Here are the formation energy and mean nearest-neighbour distance I calculated for 8 crystals of space group I4/mcm, using PBEsol as implemented in VASP.

| crystal | formation energy (eV/atom) | mean nearest-neighbour distance (Å) |
|---|---|---|
| NaGaSe2 | -0.83 | 2.6189 |
| Th2In | -0.21 | 3.1779 |
| CuRu2 | 0.45 | 2.3418 |
| K3ZnH5 | -0.25 | 2.1243 |
| Pd3Ge | -0.47 | 2.5367 |
| Ba3SiO5 | -2.95 | 2.1103 |
| PbS2 | -0.34 | 2.4006 |
| Co2Ru | 0.55 | 2.2379 |

Th2In comes out with the largest mean nearest-neighbour distance in the table (3.1779 Å), and Ba3SiO5 with the smallest mean nearest-neighbour distance (2.1103 Å). As far as this table goes, the mean nearest-neighbour distance shows no clear dependence on the formation energy.